### Worked example: lattice parameter a and lattice parameter b of crystals of space group I2_12_12_1 that contain sulfur

The following table collects the lattice parameter a and lattice parameter b for 6 crystals of space group I2_12_12_1 that contain sulfur. Every entry comes from a calculation with LDA in CP2K 2026.2.

```
crystal  a (Å)   b (Å)
InAgTeS   5.97  6.1460
GaAgTeS   5.71  6.1119
InAgSeS   5.81  5.9261
Cd2SeS    5.92  5.9206
GaAgSeS   5.62  5.8226
AlAgSeS   5.62  5.7840
```

Of all the crystals listed, InAgTeS has the largest lattice parameter b, 6.1460 Å, while AlAgSeS has the smallest, 5.7840 Å. In most rows, the lattice parameter b is larger when the lattice parameter a is larger. This is a tendency rather than a strict rule. Compare Cd2SeS and GaAgTeS. Cd2SeS has the larger lattice parameter a, 5.92 Å against 5.71 Å. But its lattice parameter b, 5.9206 Å, is smaller than the 6.1119 Å of GaAgTeS. Now follow one element down its group in the periodic table: AlAgSeS 5.7840 Å, GaAgSeS 5.8226 Å, InAgSeS 5.9261 Å. The lattice parameter b rises at each step.